Films with (111) faces, calculated density of states near the Fermi level and work function

The table below lists the density of states near the Fermi level and work function of 7 films with (111) faces, all calculated with LDA in CP2K. The geometries used here come from an earlier relaxation with PBE.

```json
[
  {"crystal": "NiSi2(111)", "crystal structure": "fluorite", "film": "15.7 Å", "DOS within 0.2 eV of the Fermi level (states/eV per atom)": 0.332, "work function (eV)": 4.7},
  {"crystal": "MnZn3(111)", "crystal structure": "Cu3Au type", "film": "8.8 Å", "DOS within 0.2 eV of the Fermi level (states/eV per atom)": 0.542, "work function (eV)": 4.5},
  {"crystal": "Fe4Ag(111)", "crystal structure": "–", "film": "8 Å, Ag at the surface", "DOS within 0.2 eV of the Fermi level (states/eV per atom)": 0.679, "work function (eV)": 4.6},
  {"crystal": "TiH2(111)", "crystal structure": "fluorite", "film": "17.9 Å", "DOS within 0.2 eV of the Fermi level (states/eV per atom)": 0.691, "work function (eV)": 4.6},
  {"crystal": "Fe3Ge(111)", "crystal structure": "Cu3Au type", "film": "10.5 Å", "DOS within 0.2 eV of the Fermi level (states/eV per atom)": 0.723, "work function (eV)": 4.5},
  {"crystal": "Fe(111)", "crystal structure": "–", "film": "8 Å, Fe at the surface", "DOS within 0.2 eV of the Fermi level (states/eV per atom)": 0.890, "work function (eV)": 3.5},
  {"crystal": "MnNi3(111)", "crystal structure": "Cu3Au type", "film": "6.2 Å", "DOS within 0.2 eV of the Fermi level (states/eV per atom)": 1.243, "work function (eV)": 4.9}
]
```

Sorting by density of states near the Fermi level does not bring the work function into any recognisable order here. The work function is largest for MnNi3(111) (4.9 eV) and smallest for Fe(111) (3.5 eV). Averaged over the 3 crystals that contain iron, the work function is 4.2 eV. For the remainder the average is 4.7 eV.